Crystals that contain strontium compared by band gap and volume per atom

For 16 crystals that contain strontium, the band gap and volume per atom were calculated with LDA, using SIESTA 5.4.2. The results are collected in the table that follows.

```
crystal      structure  band gap (eV)  volume per atom (Å³)
Rb2SrSnIBr5       Pmmm           0.94                  39.0
SrHfBi6         P4/mmm           0.00                  28.9
BaSrCl4         P4/mmm           5.22                  28.4
Sr3CaSe4         Pm-3m           2.14                  28.0
SrLiSn        P6_3/mmc           0.00                  26.2
SrPtAs        P6_3/mmc           0.00                  22.6
SrSi2           P4_332           0.00                  22.3
SrMgS2          P4/mmm           1.56                  22.3
BaSrF4          P4/mmm           6.44                  16.8
SrF2              Pnma           7.36                  13.8
Sr2ZrHfO6       P4/mmm           3.35                  13.6
SrSnO3            Imma           1.81                  13.1
BaSrZrPdO6       F-43m           1.27                  12.9
Sr3Ti2PbO9      P4/mmm           0.89                  12.6
Sr2ZrRuO6       P4/mcc           0.00                  12.5
SrAsNO2         P4/mmm           0.00                  11.4
```

In this table, the band gap and the volume per atom show no clear relation to each other. Among these crystals, Rb2SrSnIBr5 has the largest volume per atom, at 39.0 Å³, and SrAsNO2 the smallest, at 11.4 Å³. Those 6 crystals that contain oxygen average 12.7 Å³ in volume per atom, while the remaining ones average 24.8 Å³.

The band gaps given by LDA generally fall below the measured ones. Not every crystal in this list is known to be obtainable, and calculations of this sort cannot decide the question. A few exist only on paper.